The surface energy and work function of films that contain silicon as calculated

Calculations with PBE in VASP supply the surface energy and work function of 7 films that contain silicon, and the table collects the results.

```
crystal          crystal structure   film  surface energy (J/m²)  work function (eV)
TiVCo2Si2(010)              P2_1/m  5.5 Å                   2.72               4.647
HfCo2Si2(100)               I4/mmm  7.5 Å                   2.57               4.575
WSiN2(11-20)                  P3m1  5.8 Å                   1.92               4.727
PdPtSi2(010)                Pmc2_1  6.1 Å                   1.83               4.886
YPt2Si2(100)                P4/nmm  8.4 Å                   1.27               4.295
Si2Ge2SnC(010)                Imm2  5.8 Å                   0.92               4.837
Si2Ge3C3(11-20)               P3m1  8.2 Å                   0.72               4.587
```

Comparing the surface energy with the work function across the table, we find no consistent pattern connecting them. The two ends of the table in work function are PdPtSi2(010), with 4.886 eV, and YPt2Si2(100), with 4.295 eV, the former having the largest work function and the latter the smallest work function.